We calculate the band gaps of 8 crystals that contain oxygen with HSE06, using VASP 6.6.1, and collect the results in the table below. Before these calculations, another method, r2SCAN, relaxed the structures. You do not need a calculation for the mean atomic mass, since the formula already gives it.

```
crystal,structure,band gap (eV),mean atomic mass (u)
LiTi2AlO6,Pmm2,4.6,22.6
CaMg4PbS6O24,P-3,6.6,25.6
MgSb2O6,P4_2/mnm,3.1,40.4
YGa3Cu4O8,C2/m,2.3,42.5
Ba2CoWO6,Fm-3m,0.0,61.3
ZrHf3O8,P-4m2,6.1,62.9
ZrTiSnPb3O9,Pm,3.7,68.2
Zr2SnPb3O9,Amm2,3.9,71.1
```

If you sort by mean atomic mass, the band gaps come out with no clear pattern. The band gap ranges from 0.0 eV for Ba2CoWO6 up to 6.6 eV for CaMg4PbS6O24.